Calculated maximum atomic spin moment and maximum gap near the Fermi level of point defects in crystals that contain vanadium

Here are the maximum atomic spin moment and maximum gap near the Fermi level of 10 point defects in crystals that contain vanadium, as obtained from PBEsol calculations with the unnamed plane-wave code.

```json
[
  {"crystal": "Mg2VO3", "crystal structure": "Immm", "defect": "O vacancy (site 2 of 2), cell of 47 atoms", "max. spin moment of an atom (μB)": 2.1, "max. gap near the Fermi level (eV)": 1.10},
  {"crystal": "Rb4VGaF12", "crystal structure": "P-3m1", "defect": "V interstitial, cell of 37 atoms", "max. spin moment of an atom (μB)": 1.9, "max. gap near the Fermi level (eV)": 1.50},
  {"crystal": "Ti3VO8", "crystal structure": "Cm", "defect": "O vacancy (site 7 of 8), cell of 35 atoms", "max. spin moment of an atom (μB)": 1.1, "max. gap near the Fermi level (eV)": 1.95},
  {"crystal": "HfTi2VO8", "crystal structure": "Pm", "defect": "Hf-on-Ti antisite (site 2 of 2), cell of 24 atoms", "max. spin moment of an atom (μB)": 0.8, "max. gap near the Fermi level (eV)": 1.22},
  {"crystal": "BiVO4", "crystal structure": "I4_1/a", "defect": "middle pair of Cl dopants, cell of 24 atoms", "max. spin moment of an atom (μB)": 0.6, "max. gap near the Fermi level (eV)": 1.80},
  {"crystal": "VSeO4", "crystal structure": "P2_1/c", "defect": "Se vacancy, cell of 47 atoms", "max. spin moment of an atom (μB)": 0.6, "max. gap near the Fermi level (eV)": 1.34},
  {"crystal": "Ta3VO10", "crystal structure": "Amm2", "defect": "Mo-doped, cell of 42 atoms", "max. spin moment of an atom (μB)": 0.5, "max. gap near the Fermi level (eV)": 2.11},
  {"crystal": "YVO4", "crystal structure": "I4_1/a", "defect": "W-doped, cell of 24 atoms", "max. spin moment of an atom (μB)": 0.2, "max. gap near the Fermi level (eV)": 2.84},
  {"crystal": "CaV2O6", "crystal structure": "C2/m", "defect": "W-doped, cell of 27 atoms", "max. spin moment of an atom (μB)": 0.2, "max. gap near the Fermi level (eV)": 2.88},
  {"crystal": "LuVO4", "crystal structure": "I4_1/a", "defect": "Ge-doped, cell of 24 atoms", "max. spin moment of an atom (μB)": 0.1, "max. gap near the Fermi level (eV)": 2.46}
]
```

The maximum gap near the Fermi level and the maximum atomic spin moment tend to move in opposite directions in this table. The trend breaks for the O vacancy in Ti3VO8 and the Se vacancy in VSeO4. Although the O vacancy in Ti3VO8 has the larger maximum gap near the Fermi level of the two (1.95 eV and 1.34 eV), its maximum atomic spin moment is larger, at 1.1 μB against 0.6 μB. W-doped CaV2O6 has the largest maximum gap near the Fermi level in the table at 2.88 eV, and the O vacancy in Mg2VO3 the smallest maximum gap near the Fermi level at 1.10 eV.